## On the volume per atom and density of crystals that contain germanium

In this table you will find 8 crystals that contain germanium. I computed their volume per atom and density with PBEsol, running the unnamed code. The mean atomic mass in the table is not a result of the calculations. It follows directly from the formula.

```
crystal      structure  volume per atom (Å³)  density (g/cm³)  mean atomic mass (u)
Hf3GeO8           P312                 26.74              3.8                 61.34
Si4GeSn            P-1                 22.49              3.7                 50.61
Si3Ge             C2/m                 20.64              3.2                 39.22
Ca3GeO           Pm-3m                 20.36              3.4                 41.77
BaGeCO            P3m1                 19.99              4.9                 59.49
Ti2NiSi2Ge          C2                 13.93              5.6                 47.20
MgCo6Si4Ge2       P3m1                 11.92              6.8                 48.88
Ni6Pd2Si3Ge         Pm                 11.76              8.5                 60.16
```

On the whole, crystals with a higher density have a smaller volume per atom, though the rule is not strict. Not every pair fits. For Hf3GeO8 and Si3Ge the density is 3.8 g/cm³ and 3.2 g/cm³, the volume per atom 26.74 Å³ and 20.64 Å³, so Hf3GeO8 has the larger volume per atom in spite of its higher density.

The larger volume per atom of Hf3GeO8 would suggest a lower density, but its atoms are heavier on average (61.34 u against 39.22 u for Si3Ge). That is what makes Hf3GeO8 the denser of the two. I find the largest volume per atom for Hf3GeO8, at 26.74 Å³, and the smallest for Ni6Pd2Si3Ge, at 11.76 Å³. The 3 crystals that contain oxygen have a mean volume per atom of 22.36 Å³, the others one of 16.15 Å³. Calculations of this kind leave open whether each of these crystals can be made. A few exist only on paper.